This table gives formation energy and mean nearest-neighbour distance for 20 crystals that contain niobium. The values are not measured. They were calculated with optB88-vdW, using CP2K 2026.2.

| crystal | structure | formation energy (eV/atom) | mean nearest-neighbour distance (Å) |
|---|---|---|---|
| ZrNb2N3 | P-3m1 | −1.5042 | 2.2326 |
| Hf2NbMoC4 | R3m | −0.7564 | 2.2510 |
| TaNbC2 | Pmm2 | −0.3001 | 2.2713 |
| NbWSiC | R3m | −0.1405 | 2.2815 |
| Nb2Pd3S8 | Pbam | −0.8676 | 2.3914 |
| NbWSe3S | P3m1 | −0.7905 | 2.5522 |
| TiNbWSi6 | P2 | −0.3129 | 2.5531 |
| NbMoSe3S | P3m1 | −0.8436 | 2.5549 |
| NbGaS4 | R-3m | −0.6542 | 2.5613 |
| NbInS4 | R-3m | −0.7474 | 2.5848 |
| TaNbWMoSe8 | Pmm2 | −0.7148 | 2.5883 |
| NbWSi3Ge | Pm | −0.1393 | 2.6579 |
| Ta2NbGe6 | C222 | −0.1369 | 2.7014 |
| TiNbAl6 | C2/m | −0.4224 | 2.7151 |
| Ta5Nb | Pmmm | 0.1661 | 2.7592 |
| NbIr3 | Cu3Au type | −0.6086 | 2.7757 |
| NbZn3 | Cu3Au type | −0.1549 | 2.7933 |
| NbAu2 | I4/mmm | −0.0742 | 2.8636 |
| Ta3Nb | Fm-3m | 0.0042 | 2.8658 |
| Ta3Nb2 | I4/mmm | 0.0002 | 2.8684 |

Ta3Nb2 has the largest mean nearest-neighbour distance, 2.8684 Å. ZrNb2N3 has the smallest, 2.2326 Å. Crystals with a larger mean nearest-neighbour distance mostly have a higher formation energy as well. This is a tendency, not a strict rule. Compare TaNbWMoSe8 and NbWSiC. TaNbWMoSe8 has the larger mean nearest-neighbour distance, 2.5883 Å against 2.2815 Å. Its formation energy, however, is lower: −0.7148 eV/atom against −0.1405 eV/atom. ZrNb2N3 and Hf2NbMoC4 have nearly the same mean nearest-neighbour distance (2.2326 Å and 2.2510 Å), but clearly different formation energies (−1.5042 eV/atom and −0.7564 eV/atom). Whether each of these crystals can be made is not something this kind of calculation can tell. Some of them exist only on paper.